# Films with (11-20) faces: calculated electron affinity, minimum direct gap and ionisation energy

Below are 12 films with (11-20) faces. Their electron affinity, minimum direct gap and ionisation energy come from PBEsol calculations carried out in CP2K. Each crystal structure had been relaxed with PBE beforehand.

```
crystal,crystal structure,film,electron affinity (eV),minimum direct gap (eV),ionisation energy (eV)
LiCuHBr(11-20),R3m,3.8 Å,2.47,3.0,5.33
SrSnSe2(11-20),R-3m,4.4 Å,2.47,2.0,4.49
MgPbSeS(11-20),R3m,8.1 Å,3.34,2.0,5.15
AlCuTe2(11-20),R-3m,8.0 Å,3.36,1.9,5.19
ScAlGaN3(11-20),P3m1,9.2 Å,3.37,1.1,4.48
TaGaC2(11-20),R3m,3.4 Å,3.42,0.8,4.23
La2AgIrSb2(11-20),R3m,9.5 Å,3.45,0.3,3.68
SrIn2As2(11-20),P6_3/mmc,8.6 Å,3.46,0.2,3.65
In3SbAsN(11-20),P3m1,4.2 Å,3.93,1.3,5.19
Al2TeC(11-20),R3m,9.2 Å,4.00,0.6,4.44
Ga3AlN4(11-20),P3m1,6.4 Å,4.07,1.9,5.97
AlAgO2(11-20),R-3m,8.7 Å,4.12,1.3,5.43
```

Crystals with a higher ionisation energy mostly have a larger minimum direct gap as well. The tendency does not hold for AlAgO2(11-20) and SrSnSe2(11-20). Although AlAgO2(11-20) has the higher ionisation energy, 5.43 eV compared with 4.49 eV, its minimum direct gap of 1.3 eV is smaller than the 2.0 eV of SrSnSe2(11-20). The largest minimum direct gap belongs to LiCuHBr(11-20), at 3.0 eV. The smallest belongs to SrIn2As2(11-20), at 0.2 eV. The ionisation energy hardly separates SrSnSe2(11-20) from Al2TeC(11-20) (4.49 eV and 4.44 eV), while the minimum direct gap does: 2.0 eV for SrSnSe2(11-20), 0.6 eV for Al2TeC(11-20).